In the table below are the net spin moments per atom of 8 crystals of space group R-3m. These values were not taken from elsewhere but calculated by us with r2SCAN in VASP. The geometries entering these calculations come from an earlier relaxation with LDA. The column for mean atomic mass is derived from the formulas alone and required no calculation.

```
crystal,mean atomic mass (u),net moment per atom (μB)
NiPt,127,0.547
NaErS2,64,0.751
NaSmS2,59,1.250
CoRh,81,1.358
Mn2Co4SnSb,73,1.375
Mn2Co4GeSb,67,1.375
NaGdS2,61,1.750
Fe3Rh,68,2.330
```

As far as this table shows, the net spin moment per atom and the mean atomic mass vary independently of each other.